## Calculated lattice parameter a and density for crystals with the rock-salt structure

Below you'll find lattice parameter a and density for 18 crystals with the rock-salt structure. These are calculated values (RPBE, run in VASP). The values for mean atomic mass follow from the formula alone and weren't calculated.

| crystal | mean atomic mass (u) | a (Å) | density (g/cm³) |
|---|---|---|---|
| LiCl | 21 | 5.25 | 1.9 |
| MgS | 28 | 5.27 | 2.6 |
| CaSe | 60 | 6.05 | 3.6 |
| ScAs | 60 | 5.54 | 4.7 |
| BaTe | 132 | 7.19 | 4.7 |
| MnO | 35 | 4.52 | 5.1 |
| FeO | 36 | 4.35 | 5.8 |
| CoO | 37 | 4.29 | 6.3 |
| LaTe | 133 | 6.54 | 6.3 |
| InAs | 95 | 5.81 | 6.4 |
| PbS | 120 | 6.08 | 7.1 |
| NbCu | 78 | 5.16 | 7.5 |
| PbTe | 167 | 6.65 | 7.6 |
| PbSe | 143 | 6.30 | 7.6 |
| BiTe | 168 | 6.57 | 7.9 |
| BeAu | 103 | 4.90 | 11.7 |
| PtSb | 158 | 5.58 | 12.1 |
| HfN | 96 | 4.56 | 13.5 |

The lattice parameter a ranges from 4.29 Å for CoO up to 7.19 Å for BaTe. Broadly, the crystals with a larger lattice parameter a are the ones with a higher mean atomic mass, though there are exceptions. CaSe and BeAu go against it. The lattice parameter a of CaSe is larger than that of BeAu (6.05 Å and 4.90 Å), but the mean atomic mass of CaSe is lower: 60 u compared with 103 u.